Calculated values (PBE, VASP) of the density and volume per atom for 12 crystals of three elements follow. Mean atomic mass comes from the formula alone, not from the calculations.

| crystal | structure | mean atomic mass (u) | density (g/cm³) | volume per atom (Å³) |
|---|---|---|---|---|
| LaTaTl3 | R-3m | 186.6 | 8.660 | 35.8 |
| Ge2Sb2Se | P4/mbm | 93.6 | 6.524 | 23.8 |
| MgCd3Te2 | R-3m | 102.8 | 6.100 | 28.0 |
| B3Sb2As | Imm2 | 58.5 | 5.763 | 16.9 |
| PdSn2S4 | I4/mmm | 67.4 | 5.077 | 22.1 |
| AlBAs2 | I-42d | 46.9 | 4.254 | 18.3 |
| ZnBeSe | P1 | 51.1 | 3.699 | 22.9 |
| Mg3ZnC | Pm-3m | 30.1 | 2.926 | 17.1 |
| WHCl6 | R-3m | 49.7 | 2.667 | 30.9 |
| K2Sc4Si | P6/mmm | 40.9 | 2.390 | 28.4 |
| KBe2Br | Cmmm | 34.3 | 1.700 | 33.5 |
| LiBH4 | P4/mmm | 3.6 | 0.923 | 6.5 |

The highest density in the table belongs to LaTaTl3 (8.660 g/cm³), the lowest to LiBH4 (0.923 g/cm³). Where the mean atomic mass is higher, the density is mostly higher too.

The tendency fails for K2Sc4Si and Mg3ZnC. Although K2Sc4Si has the higher mean atomic mass (40.9 u against 30.1 u), its density is lower (2.390 g/cm³ against 2.926 g/cm³). Why is K2Sc4Si less dense than Mg3ZnC despite heavier atoms? Its volume per atom is larger (28.4 Å³ against 17.1 Å³), and this accounts for the difference.

Remark: with PBE, volumes are usually a little above measured ones, and densities a little below.